## A table of hydrogen interstitials: maximum gap near the Fermi level and maximum shift of a host atom

The table brings together 9 hydrogen interstitials and their maximum gap near the Fermi level and maximum shift of a host atom, every figure the result of a calculation with r2SCAN, run in the unnamed plane-wave code.

| crystal | crystal structure | defect | max. gap near the Fermi level (eV) | max. shift of a host atom (Å) |
|---|---|---|---|---|
| ScAl3C3 | P6_3/mmc | H interstitial, cell of 57 atoms | 0.3 | 0.377 |
| ZnO | R3m | H interstitial, cell of 33 atoms | 1.1 | 0.612 |
| Cd5HgSeS5 | P31m | H interstitial, cell of 37 atoms | 1.1 | 0.506 |
| In4Te5S | Cm | H interstitial, cell of 31 atoms | 0.8 | 0.362 |
| CaI2 | Pnnm | H interstitial, cell of 25 atoms | 1.8 | 0.405 |
| Ca3Zn2Cu2P4 | P-3m1 | H interstitial, cell of 45 atoms | 0.3 | 0.244 |
| Sr4SnO6 | R-3c | H interstitial, cell of 45 atoms | 3.6 | 0.259 |
| GaN | zinc blende | H interstitial, cell of 33 atoms | 2.1 | 0.175 |
| FeS2 | Pnnm | H interstitial, cell of 49 atoms | 1.3 | 0.088 |

As far as this table goes, the maximum gap near the Fermi level and the maximum shift of a host atom seem to be unrelated.